Below you will find distance to the site's neighbours, substitution energy and change in volume per atom of 18 tin-doped crystals. The numbers come from PBEsol calculations run in the unnamed plane-wave code.

| crystal | crystal structure | defect | mean distance to neighbours (Å) | substitution energy (eV) | change in volume (%) |
|---|---|---|---|---|---|
| NiSi | P2_13 | Sn-doped, cell of 32 atoms | 2.55 | 1.56 | 2.8 |
| NbAlO4 | Pbcn | Sn-doped, cell of 48 atoms | 2.04 | 5.32 | 2.2 |
| HgTe | zinc blende | Sn-doped, cell of 32 atoms | 3.01 | 0.65 | 1.7 |
| Ga6In2Sb3As5 | P3m1 | Sn-doped, cell of 48 atoms | 2.68 | 0.28 | -0.3 |
| Al2Ga4Sb5As | P3m1 | Sn-doped, cell of 48 atoms | 2.62 | 0.88 | 0.0 |
| Al2SbAs | R3m | Sn-doped, cell of 32 atoms | 2.74 | 1.10 | 1.7 |
| Y2AgAuO4 | P-6m2 | Sn-doped, cell of 32 atoms | 2.20 | 6.11 | -0.5 |
| Ca5Si3 | I4/mcm | Sn-doped, cell of 32 atoms | 3.30 | -0.86 | 1.5 |
| Ga3SbAs2 | P3m1 | Sn-doped, cell of 24 atoms | 2.59 | 0.51 | -0.2 |
| InPd3 | I4/mmm | Sn-doped, cell of 32 atoms | 2.81 | -0.32 | 0.0 |
| MnInO3 | P6_3/mmc | Sn-doped, cell of 30 atoms | 2.01 | 1.01 | 3.8 |
| Hf2Ti5N7 | C2/m | Sn-doped, cell of 28 atoms | 2.19 | 6.56 | 2.5 |
| Ta2NbWMo2 | Cmm2 | Sn-doped, cell of 24 atoms | 2.81 | 0.81 | 0.8 |
| Ba2SrPt3Sb3 | R32 | Sn-doped, cell of 36 atoms | 2.60 | 0.53 | -0.1 |
| ZnGeSb2 | I-42d | Sn-doped, cell of 32 atoms | 2.62 | 0.33 | -0.3 |
| TaNbC2 | Pmma | Sn-doped, cell of 32 atoms | 2.28 | 5.65 | 1.0 |
| GaFe3 | Cu3Au type | Sn-doped, −0.75% biaxial strain in the (001) plane, cell of 32 atoms | 2.61 | 0.87 | 1.5 |
| BaGa2 | P4/nmm | Sn-doped, cell of 24 atoms | 2.87 | -0.22 | 1.5 |

In most cases a larger distance to the site's neighbours goes along with a lower substitution energy. The trend breaks for Sn-doped Al2SbAs and Sn-doped Ga3SbAs2. With 2.74 Å against 2.59 Å, the distance to the site's neighbours of Sn-doped Al2SbAs is larger, while its substitution energy of 1.10 eV is higher than the 0.51 eV of Sn-doped Ga3SbAs2. Sn-doped Hf2Ti5N7 comes out on top for substitution energy with 6.56 eV, while Sn-doped Ca5Si3 sits at the bottom with -0.86 eV. For the record, the defects carry no charge, and the energies assume atoms are exchanged with the pure elements.